**Crystals that contain germanium: volume per atom and density**

The rows hold 14 crystals that contain germanium. Their volume per atom and density are calculated values, obtained with r2SCAN in the unnamed plane-wave code.

```
crystal,structure,volume per atom (Å³),density (g/cm³)
Ac4CuHgGe2,R-3m,29.8,9.2
YPtGe,half-Heusler,22.0,9.0
CoGe,C2/m,13.0,8.4
MgCo6Ge6,P6/mmm,12.8,8.1
V2GeC,R3m,11.7,6.6
SrAgGe3,I4mm,22.0,6.3
GeSn2C,Cm,21.8,6.1
GeSnTe2,Cm,30.5,6.1
Si2GeSnO8,Cmmm,9.2,5.7
Ge7Sn,Cm,24.3,5.4
Ge3Sb4,P31c,31.5,5.3
MgGeO3,Cmcm,9.1,5.3
SiGe,zinc blende,21.3,3.9
Al2GeSe,I-42d,23.7,3.6
```

No crystal in the table exceeds Ac4CuHgGe2 in density, at 9.2 g/cm³. None falls below Al2GeSe, at 3.6 g/cm³. In this table the density neither rises nor falls with the volume per atom in any clear way. Divide the mean atomic mass by the volume per atom to get the density. For u and Å³, the factor 1.6605 converts the result to g/cm³. Compare YPtGe (volume per atom 22.0 Å³, density 9.0 g/cm³) with GeSn2C (volume per atom 21.8 Å³, density 6.1 g/cm³). The volume per atom is nearly equal, the density is not.